Computed Young's modulus and bulk modulus across crystals that contain gallium

Here we look at 13 crystals that contain gallium. Their Young's modulus and bulk modulus were calculated in UPET 0.3.1 with PET-OMat-S+D3(BJ), and the table below shows the results.

```
crystal             Young's modulus (GPa)  bulk modulus (GPa)
Ga3In3Te2Se4 (Cm)                      38               26.57
AlGaIn2Te2Se2 (Pm)                     39               27.85
AlGaIn4Se3S3 (Cm)                      39               28.16
GaIn3Se3S (Cm)                         42               29.49
Ga8Te4SeS3 (P3m1)                      44               29.64
Ga3In5S8 (Cm)                          46               30.83
Ga4SeS3 (P-6m2)                        56               34.76
GaAlAs2 (P-4m2)                       101               69.97
Al4GaInP6 (P3m1)                      110               81.92
Ga3AsP2 (Imm2)                        116               75.84
AlGaPN (P3m1)                         138              108.11
GaB3PN3 (Pmm2)                        139              107.55
AlGaRu (Fdd2)                         234              175.24
```

If you plot the Young's modulus against the bulk modulus, most points follow a rising trend, so a higher bulk modulus usually means a higher Young's modulus. Contrary to this tendency, Al4GaInP6 has a higher bulk modulus than Ga3AsP2 (81.92 GPa against 75.84 GPa), while its Young's modulus is lower (110 GPa against 116 GPa). As for the bulk modulus, the two ends of the range are marked by AlGaRu with 175.24 GPa and by Ga3In3Te2Se4 with 26.57 GPa.